### Computed substitution energy, distance to the site's neighbours and change in volume per atom for point defects in crystals that contain molybdenum

The table below lists the substitution energy, distance to the site's neighbours and change in volume per atom of 8 point defects in crystals that contain molybdenum, all calculated with PET-OMat-S in UPET 0.3.1.

| crystal | crystal structure | defect | substitution energy (eV) | mean distance to neighbours (Å) | change in volume (%) |
|---|---|---|---|---|---|
| MoN | P6_3mc | La-doped, cell of 32 atoms | 1.8 | 2.3918 | 4.3 |
| MoSiC2 | P6_3mc | Ga-doped, cell of 32 atoms | 1.4 | 2.0268 | 1.5 |
| WMoN2 | P-3m1 | Hf-doped, cell of 36 atoms | -2.3 | 2.2120 | 0.9 |
| CoMoSi | half-Heusler | Nb-doped, cell of 24 atoms | -1.2 | 2.4359 | 0.7 |
| NbMoN2 | Pmm2 | W-doped, cell of 32 atoms | 1.8 | 2.1919 | -0.4 |
| Mo | bcc | V-doped, cell of 32 atoms | -0.5 | 2.7186 | -0.5 |
| Nb4WMo3 | P4/mmm | Cr-doped, cell of 32 atoms | 0.5 | 2.7740 | -0.6 |
| W2Mo5 | C2/m | Cr-doped, cell of 28 atoms | 0.4 | 2.7152 | -0.8 |

The distance to the site's neighbours and the change in volume per atom mostly pull in opposite directions here: a larger distance to the site's neighbours usually comes with a smaller change in volume per atom. Not every crystal fits, though. La-doped MoN has a larger distance to the site's neighbours than W-doped NbMoN2 (2.3918 Å against 2.1919 Å), yet a larger change in volume per atom (4.3 % against -0.4 %). No crystal here goes above the change in volume per atom of La-doped MoN, which is 4.3 %, or below that of Cr-doped W2Mo5, which is -0.8 %. These are neutral defects. The energies listed are for atoms exchanged with the pure elements.